Density and volume per atom of crystals of space group Cm: calculated values

Listed below are 11 crystals of space group Cm with their density and volume per atom, calculated in the unnamed code at the PBE level. The calculations do not determine the mean atomic mass, which the formula gives.

| crystal | density (g/cm³) | volume per atom (Å³) | mean atomic mass (u) |
|---|---|---|---|
| FeNiPt | 13.1 | 13.0 | 103.21 |
| Mg2ZnCdO4 | 4.5 | 13.3 | 36.30 |
| ZnCdSn2O4 | 5.3 | 18.6 | 59.90 |
| Ta3Se3S | 10.0 | 19.2 | 115.97 |
| AlIn3P2N2 | 4.9 | 19.5 | 57.68 |
| Mn2PI | 5.2 | 21.5 | 66.94 |
| Hf4TeSe2S5 | 6.4 | 25.1 | 96.65 |
| Ga3InAs4 | 5.1 | 25.1 | 77.96 |
| SrCa3LiGaAs4 | 3.8 | 25.3 | 58.42 |
| SiGe2Sn | 4.7 | 25.8 | 73.01 |
| Zn2Cd4Se5S | 5.2 | 27.0 | 83.94 |

Across the table, the mean atomic mass mostly increases with the density. ZnCdSn2O4 and Ga3InAs4 depart from this tendency. The density of ZnCdSn2O4 is higher (5.3 g/cm³ against 5.1 g/cm³), but its mean atomic mass is lower (59.90 u against 77.96 u). Ga3InAs4 is less dense than ZnCdSn2O4 because its atoms occupy more room (25.1 Å³ per atom against 18.6 Å³). Their greater mass does not offset this.